**Crystals that contain palladium: calculated maximum zone-centre phonon frequency without LO shift, shear modulus and mean nearest-neighbour distance**

This table collects the calculated maximum zone-centre phonon frequency without LO shift, shear modulus and mean nearest-neighbour distance of 10 crystals that contain palladium. MACE serves for all calculations, which use MACE-MPA-0.

```
crystal               max. phonon at Γ, no LO shift (cm⁻¹)  shear modulus (GPa)  mean nearest-neighbour distance (Å)
PdPtS2 (P2/m)                                       393.18                   26                                 2.34
CoPdRu2Si8 (R3m)                                    361.24                   11                                 2.39
CoPdPt2Si2Ge2 (Pm)                                  349.19                   60                                 2.40
CaHfPd4P4 (C2/m)                                    420.71                   22                                 2.42
Pd5Pt3Ge8 (Pm)                                      214.88                   42                                 2.52
FeNi2Pd (I4/mmm)                                    229.08                   80                                 2.60
Fe2NiPd (P4/mmm)                                    227.40                   70                                 2.61
AlFePdRh (Pmmm)                                     269.74                   45                                 2.62
Au2PdSn3 (P-3m1)                                    174.01                   19                                 2.80
YPdSn (half-Heusler)                                136.80                   18                                 2.90
```

The maximum zone-centre phonon frequency without LO shift ranges from 136.80 cm⁻¹ for YPdSn to 420.71 cm⁻¹ for CaHfPd4P4. A larger mean nearest-neighbour distance mostly goes with a lower maximum zone-centre phonon frequency without LO shift in this set. The trend does not hold for AlFePdRh and Pd5Pt3Ge8. Although the mean nearest-neighbour distance of AlFePdRh is larger (2.62 Å against 2.52 Å), its maximum zone-centre phonon frequency without LO shift is higher (269.74 cm⁻¹ against 214.88 cm⁻¹).